### Crystals that contain carbon: c-axis phonon-limited resistivity at 300 K, c-axis product of resistivity and mean free path and maximum zone-centre phonon frequency without LO shift

The c-axis phonon-limited resistivity at 300 K, c-axis product of resistivity and mean free path and maximum zone-centre phonon frequency without LO shift below were calculated for 12 crystals that contain carbon with PBEsol, using the unnamed plane-wave code.

```
crystal          c-axis phonon-limited resistivity at 300 K (μΩ cm)  c-axis product of resistivity and mean free path (×10⁻¹⁶ Ω m²)  max. phonon at Γ, no LO shift (cm⁻¹)
TaNb2CN2 (P3m1)                                                61.9                                                           34.75                                684.47
Hf2NbC2N (P3m1)                                                45.0                                                           18.36                                633.04
HfTiWC3 (P3m1)                                                 60.1                                                           15.68                                668.91
Hf2TaC2N (P3m1)                                                30.9                                                           14.25                                635.29
Hf2TaC3 (P-3m1)                                                16.7                                                           13.27                                659.55
WMoC (I-4m2)                                                   25.2                                                           12.22                                763.95
LaRuC (P4/nmm)                                                 68.5                                                           11.83                                488.91
Mo2SiC (P-6m2)                                                 15.1                                                           10.74                                609.38
Ta2Nb2CN (P3m1)                                                16.6                                                           10.25                                653.00
TiTaCN (P3m1)                                                  14.6                                                            9.35                                747.28
TaNbMoC2 (R3m)                                                 18.6                                                            7.38                                645.99
HfTaCN (P4/mmm)                                                15.4                                                            6.99                                608.87
```

- The c-axis phonon-limited resistivity at 300 K is mostly higher where the c-axis product of resistivity and mean free path is larger.
- Against this tendency, the c-axis product of resistivity and mean free path of Hf2NbC2N exceeds that of LaRuC (18.36 ×10⁻¹⁶ Ω m² against 11.83 ×10⁻¹⁶ Ω m²), while its c-axis phonon-limited resistivity at 300 K is lower: 45.0 μΩ cm against 68.5 μΩ cm.
- C-axis phonon-limited resistivity at 300 K ranges from 14.6 μΩ cm for TiTaCN to 68.5 μΩ cm for LaRuC.